The values in the table are the maximum gap near the Fermi level and defect formation energy of 16 point defects in crystals that contain indium, each calculated with PBE+D3(BJ) in the unnamed plane-wave code.

```
crystal      crystal structure                                                                                defect  max. gap near the Fermi level (eV)  defect formation energy (eV)
Ga3InSe4                  P3m1                                            Se vacancy (site 4 of 4), cell of 31 atoms                                0.47                          1.85
In2SeS                      Cm                                            Se vacancy (site 2 of 4), cell of 31 atoms                                0.51                          2.15
Ga3InSe3S                 P3m1                                            Ga vacancy (site 3 of 3), cell of 31 atoms                                0.55                          2.51
In4TeSeS2                 P3m1                                                          Te vacancy, cell of 31 atoms                                0.46                          1.30
GaIn3Se4                  P3m1                                                      O interstitial, cell of 33 atoms                                0.55                         −0.64
Ga3InTe2Se2               P3m1                                                     Ga interstitial, cell of 33 atoms                                0.38                          1.22
In6Se5S                     Cm                                            Se vacancy (site 1 of 5), cell of 35 atoms                                0.47                          2.17
Ga3InTeSe3                P3m1        Te-on-In antisite, −0.75% biaxial strain in the (0001) plane, cell of 32 atoms                                0.28                          2.15
InSe                  P6_3/mmc           Se interstitial, −4.5% biaxial strain in the (0001) plane, cell of 33 atoms                                1.01                          1.19
Ga2In2Se3S                P3m1    Se vacancy (site 2 of 3), +1% biaxial strain in the (0001) plane, cell of 31 atoms                                0.31                          3.04
In4TeSe2S                 P3m1                                      Se-on-S antisite (site 1 of 2), cell of 48 atoms                                0.21                          0.15
GaIn3Se2S2                P3m1  Se vacancy (site 2 of 2), +1.5% biaxial strain in the (0001) plane, cell of 31 atoms                                0.39                          2.16
Ga3InSe2S2                P3m1                                      S-on-Se antisite (site 1 of 2), cell of 32 atoms                                0.92                         −0.31
GaIn3TeSe3                P3m1                                                   In-on-Ga antisite, cell of 32 atoms                                0.35                          0.19
GaInSeS                   P3m1                                   In vacancy (next to 1 Ga and 3 S), cell of 31 atoms                                0.54                          3.27
GaIn3Se3S                 P3m1                                                    Se-on-S antisite, cell of 32 atoms                                0.39                          0.25
```

In this table, the defect formation energy and the maximum gap near the Fermi level showed no clear relation to each other.

The defect energies were for neutral defects, with atoms taken from or given to the pure elements.